Table of net spin moments per atom: crystals of two elements

Calculated values of net spin moments per atom follow for 7 crystals of two elements. Method: PBE. Program: GPAW. The structures used here were relaxed in advance at the PBEsol level. Mean atomic mass is taken from the formula rather than calculated.

| crystal | structure | net moment per atom (μB) | mean atomic mass (u) |
|---|---|---|---|
| NiF2 | rutile | 0.0 | 32.23 |
| FeB | Pnma | 0.6 | 33.33 |
| MnS2 | Pnnm | 0.0 | 39.69 |
| MnSi | P2_13 | 0.5 | 41.51 |
| FeNi3 | Pmmn | 1.1 | 57.98 |
| Co6Ir | P-3m1 | 1.4 | 77.97 |
| Ag2Ru | antifluorite | 0.6 | 105.60 |

As a rule, though with exceptions, a crystal with a higher mean atomic mass here also has a larger net spin moment per atom. MnSi goes against this. Its mean atomic mass is higher than that of FeB (41.51 u against 33.33 u), yet its net spin moment per atom is smaller (0.5 μB against 0.6 μB).